Density and volume per atom of crystals of space group Cmmm

Listed here are 10 crystals of space group Cmmm with their density and volume per atom. The values come from calculations with LDA, run in SIESTA 5.4.2.

\begin{tabular}{lrr}
\hline
crystal & density (g/cm³) & volume per atom (Å³) \\
\hline
IrWO4 & 11.40 & 10.7 \\
Hf3TiO8 & 9.83 & 10.0 \\
AuBiH4 & 9.25 & 12.3 \\
Fe4Co3Ni & 8.99 & 10.6 \\
TiCo2Mo & 8.92 & 12.2 \\
TaPO4 & 8.24 & 9.3 \\
HfTiSi2 & 7.69 & 15.2 \\
TiTaO4 & 7.53 & 10.8 \\
Al7Ir & 5.36 & 14.8 \\
CuAsH4 & 4.64 & 8.5 \\
\hline
\end{tabular}

Between CuAsH4, at 4.64 g/cm³, and IrWO4, at 11.40 g/cm³, lie all other densities of the table. Across these crystals, volumes per atom and densities vary without evident connection. Density is the mean atomic mass divided by the volume per atom. With the mass in u and the volume in Å³, multiplying by 1.6605 gives g/cm³.